**Mean nearest-neighbour distance, minimum direct gap, density and effective electron mass for crystals that contain oxygen**

The data cover 14 crystals that contain oxygen. Their mean nearest-neighbour distance, minimum direct gap, density and effective electron mass were computed in the unnamed plane-wave code at the r2SCAN+D3(BJ)-ATM level.

```
crystal    structure  mean nearest-neighbour distance (Å)  minimum direct gap (eV)  density (g/cm³)  electron mass (mₑ)
In2O3           Pbca                                 2.12                      1.7            7.400                 0.2
Zr3HfO8         C222                                 2.06                      4.6            5.651                 0.7
Zr4HfO10        Immm                                 2.19                      4.0            7.150                 0.9
BaZrAl2O6        R32                                 1.99                      3.5            5.836                 1.6
LaYAl2O6      P4/mmm                                 2.01                      4.1            6.057                 0.5
Al3InO6          R-3                                 1.89                      4.7            5.125                 0.4
YAuO2           R-3m                                 2.08                      3.0            8.056                 0.4
Mg4Zn3O7        C2/m                                 2.09                      3.7            5.114                 0.3
ZrHf2TiO8        R3m                                 2.13                      2.4            8.309                 2.7
K3TaO8         I-42m                                 1.83                      4.1            3.993                 1.5
LaBiO4          C2/c                                 2.12                      1.5            7.729                 0.4
BaSnP2O8        C2/m                                 1.68                      5.0            4.401                 0.6
Ca2Ge3O8        C2/m                                 1.93                      4.3            4.710                 0.4
TiSiO4       P-42_1m                                 1.80                      2.0            4.302                 2.3
```

Zr4HfO10 has the largest mean nearest-neighbour distance, with 2.19 Å. BaSnP2O8 has the smallest, with 1.68 Å. The mean nearest-neighbour distance mostly rises with the density. Crystals with a higher density usually show a larger mean nearest-neighbour distance. BaZrAl2O6 and Mg4Zn3O7 go against this tendency. BaZrAl2O6 has the higher density of the two (5.836 g/cm³ against 5.114 g/cm³). Yet its mean nearest-neighbour distance is smaller (1.99 Å against 2.09 Å). The comparison of YAuO2 with Zr4HfO10 gives another counterexample. For density, the values are 8.056 g/cm³ for YAuO2 and 7.150 g/cm³ for Zr4HfO10, so the density of YAuO2 is higher. For mean nearest-neighbour distance, the values are 2.08 Å for YAuO2 and 2.19 Å for Zr4HfO10, so the mean nearest-neighbour distance of YAuO2 is smaller.